# Values of minimum direct gap, mean nearest-neighbour distance, electron affinity and ionisation energy in films that contain phosphorus

Calculated minimum direct gap, mean nearest-neighbour distance, electron affinity and ionisation energy (method PBEsol, code unnamed) are tabulated for 16 films that contain phosphorus.

| crystal | crystal structure | film | minimum direct gap (eV) | mean nearest-neighbour distance (Å) | electron affinity (eV) | ionisation energy (eV) |
|---|---|---|---|---|---|---|
| GaPO4(110) | C222_1 | 5.0 Å | 4.48 | 1.596 | 3.91 | 8.4 |
| Al4GaAsP4(11-20) | R3m | 3.9 Å | 2.18 | 2.305 | 3.85 | 5.9 |
| Al2GaP3(11-20) | P3m1 | 3.9 Å | 2.16 | 2.288 | 3.86 | 5.9 |
| In2AsP(11-20) | R3m | 4.2 Å | 1.71 | 2.526 | 3.64 | 5.3 |
| AlGaInP3(11-20) | P3m1 | 7.9 Å | 1.53 | 2.365 | 4.20 | 5.5 |
| GaIn4P5(11-20) | R3m | 8.2 Å | 1.37 | 2.466 | 4.00 | 5.3 |
| Al2GaInP4(11-20) | R3m | 9.8 Å | 1.25 | 2.366 | 4.54 | 5.5 |
| GaIn3P4(010) | Cm | 10.2 Å | 1.25 | 2.438 | 4.24 | 5.2 |
| Ga2PN(11-20) | P3m1 | 7.0 Å | 1.08 | 1.999 | 4.26 | 5.3 |
| GaInP2(110) | Pmn2_1 | 7.1 Å | 1.06 | 2.413 | 3.47 | 4.4 |
| In5Bi2P3(100) | I-4m2 | 4.4 Å | 0.64 | 2.570 | 3.73 | 4.4 |
| BeSnP2(110) | I-42d | 5.7 Å | 0.58 | 2.218 | 5.16 | 5.3 |
| AsP(11-20) | R3m | 5.4 Å | 0.54 | 2.273 | 4.73 | 5.0 |
| In6SbAs2P3(10-10) | P31m | 19.2 Å | 0.51 | 2.574 | 4.29 | 4.8 |
| AlP(110) | zinc blende | 5.8 Å | 0.50 | 2.342 | 5.26 | 5.6 |
| AlGa2In3As3P3(010) | Cm | 6.1 Å | 0.50 | 2.429 | 4.84 | 5.3 |

Electron affinity and minimum direct gap mostly move in opposite directions in this set. GaPO4(110) has a larger electron affinity than GaInP2(110), 3.91 eV against 3.47 eV, but a larger minimum direct gap, 4.48 eV against 1.06 eV. This runs against the trend. Crystals that contain gallium, 10 in total, average 1.69 eV in minimum direct gap. The remaining crystals average 0.75 eV.